Computed band gap and elastic constant C13 across crystals of space group R-3m

For 8 crystals of space group R-3m, we calculated the band gap and elastic constant C13 with PBE+D3(BJ) as implemented in VASP 6.6.1.

\begin{tabular}{lrr}
\hline
crystal & band gap (eV) & C13 (GPa) \\
\hline
CdPbI4 & 1.885 & 8.6 \\
Y2Se3 & 1.564 & 14.9 \\
Sc2Se3 & 0.994 & 15.6 \\
Sc2Te3 & 0.165 & 16.6 \\
La2Se3 & 1.845 & 18.1 \\
Sb2S3 & 0.205 & 20.6 \\
In2Se3 & 0.000 & 22.4 \\
Sb4Te5Se & 0.000 & 27.2 \\
\hline
\end{tabular}

A higher elastic constant C13 generally goes with a smaller band gap, although not in every case. The tendency does not hold for La2Se3 and Sc2Se3. Although La2Se3 has a higher elastic constant C13, 18.1 GPa compared with 15.6 GPa, its band gap of 1.845 eV is larger than the 0.994 eV of Sc2Se3. Along Sc2Se3 15.6 GPa, Y2Se3 14.9 GPa, La2Se3 18.1 GPa, where only one element changes down a group, the elastic constant C13 goes up at some steps and down at others. Sb4Te5Se shows the highest elastic constant C13, 27.2 GPa. At the other end, CdPbI4 has the lowest elastic constant C13, 8.6 GPa.